## Elastic constant C12 and minimum optical phonon frequency for a set of crystals with the Heusler structure

The table below lists the elastic constant C12 and minimum optical phonon frequency of 10 crystals with the Heusler structure, calculated with PET-OMat-S in UPET 0.3.1.

```
crystal	C12 (GPa)	min. optical phonon at Γ (cm⁻¹)
Al2CoCu	127.4	151.15
MgInAg2	67.6	78.72
ScZr2Al	87.1	121.05
Ti2CuMo	111.7	179.36
FeNi2Sb	123.5	121.07
MnGaNi2	165.4	159.43
MnRh2Sn	164.4	143.32
KLi2Sb	10.3	115.78
AlGaRu2	154.1	144.06
LiSnPb2	42.0	56.44
```

The highest elastic constant C12 in the table belongs to MnGaNi2 (165.4 GPa), the lowest to KLi2Sb (10.3 GPa). Minimum optical phonon frequency and elastic constant C12 tend to rise together here, with some exceptions. Against the tendency, Ti2CuMo shows a higher minimum optical phonon frequency than MnRh2Sn (179.36 cm⁻¹ vs. 143.32 cm⁻¹), while its elastic constant C12 is lower (111.7 GPa vs. 164.4 GPa).